Table of ionisation energy, electron affinity and band gap for films that contain zirconium

For each of 6 films that contain zirconium, the table gives the ionisation energy, electron affinity and band gap as calculated with optB88-vdW in SIESTA 5.4.2. Structures: relaxed with PBEsol prior to these calculations.

```
crystal	crystal structure	film	ionisation energy (eV)	electron affinity (eV)	band gap (eV)
ZrSiC2(11-20)	R3m	8.2 Å	3.67	2.896	0.77
SrZrBi2(11-20)	R-3m	4.3 Å	4.04	3.257	0.79
SrZrO3(100)	Pnma	8.7 Å	5.87	2.317	3.56
Sr2ZrHfO6(100)	I4/m	11.5 Å	5.97	2.121	3.85
ZrO2(100)	Pca2_1	13.1 Å	7.27	3.748	3.52
ZrGeO4(001)	I4_1/a	7.9 Å	7.62	3.813	3.81
```

- A higher ionisation energy mostly goes with a larger band gap in these crystals.
- An exception is ZrO2(100): its ionisation energy is higher than that of SrZrO3(100) (7.27 eV against 5.87 eV), yet its band gap is smaller (3.52 eV against 3.56 eV).
- Of the crystals listed, Sr2ZrHfO6(100) has the largest band gap (3.85 eV) and ZrSiC2(11-20) the smallest (0.77 eV).